### Volume per atom, density and lattice parameter b of crystals of space group Fmm2 that contain selenium, computed values

Listed here are 14 crystals of space group Fmm2 that contain selenium together with their volume per atom, density and lattice parameter b, which were computed with PBEsol using GPAW. The mean atomic mass listed in the table is not a result of the calculations but follows directly from the chemical formula.

| crystal | mean atomic mass (u) | volume per atom (Å³) | density (g/cm³) | b (Å) |
|---|---|---|---|---|
| Ga2Tl2Te3Se | 126 | 28.4 | 7.4 | 11.6092 |
| Ga2Au2Te3Se | 124 | 23.4 | 8.8 | 11.7245 |
| Ga2Tl2TeSe2S | 108 | 25.9 | 6.9 | 11.4258 |
| Ga2Ag2Te3Se | 102 | 24.0 | 7.1 | 11.4330 |
| Ga2In2TeSe3 | 92 | 25.6 | 6.0 | 11.4087 |
| Cs4Si3Se3 | 85 | 36.5 | 3.9 | 10.5389 |
| Cu2HgSnSe2S2 | 84 | 22.6 | 6.2 | 8.0380 |
| Na2Ga2Te3Se | 81 | 26.4 | 5.1 | 11.3545 |
| Mg2Zn2Te3Se | 80 | 28.8 | 4.6 | 8.6683 |
| Li2Ga2TeSe3 | 65 | 24.4 | 4.4 | 8.0639 |
| Al4P2TeSe | 47 | 20.8 | 3.8 | 9.5138 |
| Mg3ZnSe2S2 | 45 | 23.4 | 3.2 | 8.1201 |
| Li2VSe2 | 45 | 20.2 | 3.7 | 8.4223 |
| Mg2Ge2SeC2S | 41 | 17.4 | 3.9 | 7.3621 |

In general, a larger lattice parameter b goes along with a higher mean atomic mass in this set. The tendency does not hold for every pair. Al4P2TeSe has the larger lattice parameter b (9.5138 Å against 8.0380 Å for Cu2HgSnSe2S2), yet its mean atomic mass of 47 u is lower than that of Cu2HgSnSe2S2, at 84 u. A further exception concerns Li2VSe2 and Li2Ga2TeSe3: Li2VSe2 has the larger lattice parameter b of the two, 8.4223 Å against 8.0639 Å, yet its mean atomic mass is lower than that of Li2Ga2TeSe3, with 45 u compared with 65 u. A mean lattice parameter b of 11.0028 Å is found for the 7 crystals that contain gallium, against 8.6662 Å for all other entries. Although the lattice parameter b of Cu2HgSnSe2S2 (8.0380 Å) is almost equal to that of Mg3ZnSe2S2 (8.1201 Å), their mean atomic masses differ markedly, at 84 u and 45 u. At one end of the range stands Ga2Au2Te3Se, whose lattice parameter b of 11.7245 Å is the largest in the table, and at the other end Mg2Ge2SeC2S, with 7.3621 Å.